## Crystals that contain molybdenum: bulk modulus and elastic constant C11

The table lists bulk modulus and elastic constant C11 for 10 crystals that contain molybdenum. All values are calculated with SevenNet-0 in SevenNet 0.13.0.

```json
[
  {"crystal": "MoB2", "structure": "P6_3/mmc", "bulk modulus (GPa)": 309.34, "C11 (GPa)": 470.74},
  {"crystal": "Nb3MoN4", "structure": "P-6m2", "bulk modulus (GPa)": 277.84, "C11 (GPa)": 333.43},
  {"crystal": "WMo2N", "structure": "P6_3/mmc", "bulk modulus (GPa)": 270.13, "C11 (GPa)": 358.18},
  {"crystal": "HfTi2MoN4", "structure": "P4mm", "bulk modulus (GPa)": 263.99, "C11 (GPa)": 418.39},
  {"crystal": "TiMoCN", "structure": "R3m", "bulk modulus (GPa)": 260.01, "C11 (GPa)": 346.83},
  {"crystal": "CrMoC2", "structure": "P-3m1", "bulk modulus (GPa)": 257.59, "C11 (GPa)": 310.71},
  {"crystal": "CoMo2", "structure": "I4/mcm", "bulk modulus (GPa)": 230.00, "C11 (GPa)": 308.75},
  {"crystal": "TiMoSi", "structure": "P-62m", "bulk modulus (GPa)": 168.06, "C11 (GPa)": 254.49},
  {"crystal": "HfNbMoC", "structure": "P-6m2", "bulk modulus (GPa)": 163.60, "C11 (GPa)": 232.70},
  {"crystal": "CsMo2Se6", "structure": "Fd-3m", "bulk modulus (GPa)": 35.20, "C11 (GPa)": 46.10}
]
```

Elastic constant C11 and bulk modulus tend to rise together in this table. Against the trend, HfTi2MoN4 has a higher elastic constant C11 than Nb3MoN4, 418.39 GPa against 333.43 GPa, while its bulk modulus of 263.99 GPa is lower than the 277.84 GPa of Nb3MoN4. MoB2 has the highest elastic constant C11 (470.74 GPa), and CsMo2Se6 has the lowest elastic constant C11 (46.10 GPa).

Whether each of these crystals can be made is not shown by such calculations, and some are known only on paper.